# Results for crystals of space group Pm that contain oxygen: effective hole mass, volume per atom and band gap

This table collects 7 crystals of space group Pm that contain oxygen. Their effective hole mass, volume per atom and band gap were calculated with VASP 6.6.1 at the PBE level.

```
crystal         hole mass (mₑ)  volume per atom (Å³)  band gap (eV)
TaV2PO10                   4.4                 13.54            1.2
Li4TaNb3Ge4O20             2.6                 12.63            3.5
Si2GeSnO8                  1.5                  9.54            2.0
CaZn3O4                    0.8                 13.63            1.3
Li5In3O4                   0.7                 15.51            0.4
MgZn7O8                    0.5                 12.38            1.0
Ba2ZnCdSe2O2               0.5                 24.49            0.5
```

On the whole, band gap and effective hole mass rise together here: a larger band gap usually comes with a larger effective hole mass. The trend does not hold for Si2GeSnO8 and TaV2PO10. Si2GeSnO8 has a larger band gap than TaV2PO10 (2.0 eV and 1.2 eV). Its effective hole mass of 1.5 mₑ is still smaller than the 4.4 mₑ of TaV2PO10.

The band gaps here come from PBE, which usually underestimates them compared with measurement. The volumes come from PBE, which usually puts them slightly above measured values. Densities are therefore slightly too low.